Calculations with PBE in Quantum ESPRESSO gave the maximum atomic spin moment and gap between filled and empty levels of 7 point defects in crystals that contain oxygen. The table below shows the results.

```
crystal	crystal structure	defect	max. spin moment of an atom (μB)	gap between filled and empty levels (eV)
TiO2	Pnnm	N-doped, −1.5% biaxial strain in the (100) plane, cell of 48 atoms	0.6	0.81
LaInO3	Pnma	4.17% P	0.4	0.47
Cs2SrV4O12	P4/mmm	4.17% F	0.3	0.17
TeO2	P4_32_12	N-doped, cell of 24 atoms	0.4	0.16
Sr3P2O8	R-3m	Sr vacancy (6-fold site), cell of 51 atoms	0.1	0.03
ZrTiN2O	Cc	N vacancy (site 1 of 2), cell of 29 atoms	0.2	0.00
ScAlIn2O6	R3	Zn-doped, cell of 40 atoms	0.1	0.00
```

The gap between filled and empty levels and the maximum atomic spin moment tend to rise together. A larger gap between filled and empty levels usually goes with a larger maximum atomic spin moment. The Sr vacancy in Sr3P2O8 and the N vacancy in ZrTiN2O are an exception. The Sr vacancy in Sr3P2O8 has the larger gap between filled and empty levels (0.03 eV against 0.00 eV). Yet its maximum atomic spin moment is smaller, at 0.1 μB against 0.2 μB.